Computed effective electron mass, lattice parameter a and minimum direct gap for crystals with the rock-salt structure

Below are 6 crystals with the rock-salt structure. Their effective electron mass, lattice parameter a and minimum direct gap were calculated with optB88-vdW. The program was SIESTA.

| crystal | electron mass (mₑ) | a (Å) | minimum direct gap (eV) |
|---|---|---|---|
| KF | 0.547 | 5.298 | 6.264 |
| KCl | 0.449 | 6.247 | 5.282 |
| KBr | 0.383 | 6.548 | 4.574 |
| NaBr | 0.321 | 5.977 | 4.262 |
| KI | 0.322 | 6.979 | 4.127 |
| PbS | 0.164 | 6.035 | 0.615 |

The minimum direct gap ranges from 0.615 eV for PbS to 6.264 eV for KF. As a rule, a larger minimum direct gap goes with a larger effective electron mass in this table.

The tendency does not hold for NaBr and KI. The minimum direct gap of NaBr is 4.262 eV, that of KI is 4.127 eV. The effective electron mass of NaBr is 0.321 mₑ, that of KI is 0.322 mₑ, so it is smaller for NaBr. The minimum direct gap falls steadily in the series KF 6.264 eV, KCl 5.282 eV, KBr 4.574 eV, KI 4.127 eV. Here one element is replaced by heavier members of its group.